We report the density of states near the Fermi level, change in volume per atom and distance to the site's neighbours of 16 phosphorus-doped crystals, calculated at the PBEsol level with GPAW.

\begin{tabular}{lrrrrr}
\hline
crystal & crystal structure & defect & DOS within 0.4 eV of the Fermi level (states/eV per atom) & change in volume (\%) & mean distance to neighbours (Å) \\
\hline
SiSn & P3m1 & P-doped, cell of 24 atoms & 0.21 & -2.304 & 2.5850 \\
Si2GeC & P-4m2 & P-doped, cell of 32 atoms & 0.19 & -1.198 & 2.2564 \\
Si5GeC4 & Cm & P-doped, cell of 30 atoms & 0.13 & -0.584 & 1.8348 \\
Si3Ge5Sn3C & P3m1 & P-doped, cell of 36 atoms & 0.19 & -0.420 & 2.4305 \\
Si7C & R3 & P-doped, cell of 32 atoms & 0.21 & -0.295 & 1.9375 \\
CuS2 & Pa-3 & P-doped, cell of 24 atoms & 0.48 & -0.130 & 2.0580 \\
GeSn & P3m1 & P-doped, cell of 24 atoms & 0.21 & 0.022 & 2.6290 \\
Mo5SiB2 & I4/mcm & P-doped, cell of 32 atoms & 0.64 & 1.598 & 2.4188 \\
LuOs3B2 & P6/mmm & P-doped, cell of 36 atoms & 0.54 & 1.780 & 2.3065 \\
ZrC & rock salt & P-doped, cell of 32 atoms & 0.18 & 2.518 & 2.4623 \\
Ta2C & CdI2 type & P-doped, cell of 27 atoms & 0.33 & 2.664 & 2.3394 \\
Mn2B & I4/mcm & P-doped, cell of 24 atoms & 1.00 & 2.853 & 2.2077 \\
TaNbC & P2/m & P-doped, cell of 24 atoms & 0.42 & 2.963 & 2.3387 \\
TiC & rock salt & P-doped, cell of 32 atoms & 0.19 & 3.087 & 2.2927 \\
ZrHf2C3 & P-3m1 & P-doped, cell of 24 atoms & 0.17 & 3.395 & 2.4516 \\
Ge3C & P-4m2 & P-doped, cell of 32 atoms & 0.15 & 3.628 & 2.3825 \\
\hline
\end{tabular}

The density of states near the Fermi level does not follow the distance to the site's neighbours in any obvious way here. In this set, the density of states near the Fermi level spans 0.13 states/eV per atom (P-doped Si5GeC4) to 1.00 states/eV per atom (P-doped Mn2B).